The table lists the defect formation energy and maximum shift of a host atom of 11 point defects in crystals that contain tungsten. All values were calculated with PET-MAD-S 1.6 in UPET 0.3.1.

```
crystal,crystal structure,defect,defect formation energy (eV),max. shift of a host atom (Å)
VW2N3,Amm2,"W vacancy (site 1 of 2), cell of 29 atoms",-2.41,0.095
WTeSe,–,"Se-on-Te antisite, sheet, cell of 36 atoms",-0.82,0.072
TaWMoSi6,Cm,"W-on-Si antisite (next to 2 Mo, 5 Si and 3 Ta), cell of 27 atoms",2.48,0.056
Al5W,P6_322,"W vacancy, cell of 35 atoms",1.47,0.059
WMo8,I4/mmm,"W-on-Mo antisite (next to 6 Mo and 2 W), cell of 27 atoms",0.01,0.005
Rb2WCl6,Fm-3m,"Rb interstitial, cell of 37 atoms",0.01,1.989
Al10WMo,P312,"W-on-Al antisite (site 5 of 5), cell of 36 atoms",1.15,0.053
NbAlWC,P-6m2,"Nb-on-W antisite, cell of 32 atoms",-1.29,0.059
WSiGe,Cmcm,"W vacancy, cell of 35 atoms",2.55,0.218
W3Si5Ge,Cm,"C interstitial, cell of 28 atoms",3.79,0.206
NbW2Mo,C2/m,"W vacancy, cell of 31 atoms",3.36,0.075
```

The defect formation energy gives no useful guide to the maximum shift of a host atom for these crystals. Of all entries, the C interstitial in W3Si5Ge shows the highest defect formation energy, 3.79 eV. At the other end is the W vacancy in VW2N3, with -2.41 eV. Among the 3 crystals that contain silicon, the mean defect formation energy is 2.94 eV. Among the others it is 0.18 eV.